### Values of longitudinal speed of sound, mean nearest-neighbour distance and Debye temperature in crystals that contain aluminium

For 6 crystals that contain aluminium, the longitudinal speed of sound, mean nearest-neighbour distance and Debye temperature given below were calculated with PBE+D3 using CP2K 2026.2.

| crystal | structure | longitudinal speed of sound (km/s) | mean nearest-neighbour distance (Å) | elastic Debye temperature (K) |
|---|---|---|---|---|
| Al5GaAsPN4 | P3 | 7.881 | 1.99 | 621.57 |
| AlBAs2 | P-4m2 | 6.381 | 2.23 | 481.85 |
| Al3GaSb2As2 | Pm | 4.958 | 2.53 | 317.51 |
| AlGaIn2S6 | R3 | 5.168 | 2.44 | 303.54 |
| Al3InSb2As2 | Pmm2 | 4.706 | 2.58 | 291.32 |
| InAlSb2 | R3m | 4.003 | 2.72 | 232.14 |

Of all entries, the largest mean nearest-neighbour distance belongs to InAlSb2 (2.72 Å) and the smallest mean nearest-neighbour distance to Al5GaAsPN4 (1.99 Å). The ranking by mean nearest-neighbour distance is the precise inverse of the ranking by longitudinal speed of sound for every crystal in the table.

Such calculations leave open whether each of these crystals can be synthesized. Some of them have been described only theoretically.